### Calculated work function and density of states near the Fermi level for films that contain nickel

For 10 films that contain nickel, the table gives work function and density of states near the Fermi level. Everything in it was computed with PBEsol in CP2K. Before these calculations, the structures had been relaxed with r2SCAN, which is another method.

| crystal | crystal structure | film | work function (eV) | DOS within 0.2 eV of the Fermi level (states/eV per atom) |
|---|---|---|---|---|
| La2InNi2(100) | P4/mbm | 3.8 Å | 2.40 | 0.7 |
| Ti2CoNi2Si4(11-20) | P3m1 | 3.8 Å | 4.22 | 0.8 |
| NiRuSiGe(100) | P2_1 | 13.9 Å | 4.37 | 0.5 |
| Ti2NiIrSi2(100) | Pmn2_1 | 7.4 Å | 4.60 | 0.8 |
| NiPdSiGe(001) | P2_1 | 5.6 Å | 4.69 | 0.4 |
| HfCoNiSi2(100) | P4/nmm | 7.4 Å | 4.72 | 0.8 |
| NiPdGe2(010) | P2_1/m | 3.5 Å | 4.80 | 0.7 |
| NiPdSi2(110) | Pmm2 | 9.1 Å | 4.90 | 0.3 |
| Co2NiSi6(11-20) | P-3m1 | 5.6 Å | 5.01 | 0.5 |
| NiRu(110) | P4/mmm | 7.2 Å | 5.06 | 1.7 |

NiRu(110) has the largest work function in the table (5.06 eV), and La2InNi2(100) has the smallest work function (2.40 eV). The density of states near the Fermi level and the work function don't appear to be related in any obvious way here.